Values of formation energy, Young's modulus and transverse speed of sound for crystals of three elements

Calculations with MACE-MPA-0, performed in MACE, provide the formation energy, Young's modulus and transverse speed of sound of the 11 crystals of three elements shown below.

```
crystal   structure  formation energy (eV/atom)  Young's modulus (GPa)  transverse speed of sound (km/s)
ThZnIr        P-62m                     -0.7486                 105.45                              1.72
PdPtGe2      Pmn2_1                     -0.4831                 116.06                              1.96
Th2InH4      I4/mcm                     -0.5184                 141.42                              2.39
HfTiS4         Cmmm                     -1.2995                  77.57                              2.49
La2ReO5        P4/n                     -2.9929                 136.16                              2.60
Sc2Ni3S2       R-3m                     -0.7499                 111.05                              2.89
TiPdSi        P-62m                     -0.8015                 178.72                              3.18
LuNbO4         P2_1                     -3.2404                 208.74                              3.23
Ta3Nb2N5         Cm                     -1.0949                 453.78                              3.77
InB3N4        P-43m                     -0.1450                 260.03                              4.37
MnRhP4         P2/m                     -0.5672                 270.46                              4.42
```

Of the crystals listed, MnRhP4 has the highest transverse speed of sound, at 4.42 km/s, and ThZnIr has the lowest, at 1.72 km/s. In most cases, a crystal with a higher transverse speed of sound than another also has the higher Young's modulus of the two.

Compared with Th2InH4, Sc2Ni3S2 has a higher transverse speed of sound (2.89 km/s versus 2.39 km/s) but a lower Young's modulus (111.05 GPa versus 141.42 GPa), contrary to the general pattern. The comparison of HfTiS4 with PdPtGe2 also runs against the tendency. With a transverse speed of sound of 2.49 km/s, compared with 1.96 km/s for PdPtGe2, HfTiS4 has the higher transverse speed of sound of the two, but its Young's modulus is lower: 77.57 GPa against 116.06 GPa.